## Calculated formation energies of crystals that contain indium

Below are formation energies for 9 crystals that contain indium. These are calculated values, obtained with PBE in Quantum ESPRESSO. Mean atomic mass comes from the chemical formula, not from the calculations.

| crystal | structure | mean atomic mass (u) | formation energy (eV/atom) |
|---|---|---|---|
| Al5GaIn2O12 | P1 | 31.3 | −2.428 |
| GaIn3Se5S | P1 | 84.1 | −0.450 |
| AlIn4As5 | R3m | 86.1 | −0.271 |
| GaInAs2 | Cm | 83.6 | −0.270 |
| Ga2In3As3P2 | R3m | 77.1 | −0.257 |
| AlIn2SbAs2 | Cm | 88.0 | −0.238 |
| In7As5P2 | R3m | 88.6 | −0.236 |
| In5Sb4As | I-4m2 | 113.6 | −0.126 |
| InCu2Au | F-43m | 109.7 | −0.006 |

For InCu2Au the formation energy is −0.006 eV/atom, the highest value here. For Al5GaIn2O12 it is −2.428 eV/atom, the lowest value. A higher mean atomic mass tends to go with a higher formation energy. This is a tendency, not a strict rule. GaIn3Se5S and Ga2In3As3P2 go against this tendency. GaIn3Se5S has the higher mean atomic mass of the two (84.1 u against 77.1 u). Yet its formation energy is lower: −0.450 eV/atom against −0.257 eV/atom. Mean formation energy: −0.979 eV/atom for the 3 crystals that contain aluminium, −0.224 eV/atom for the rest.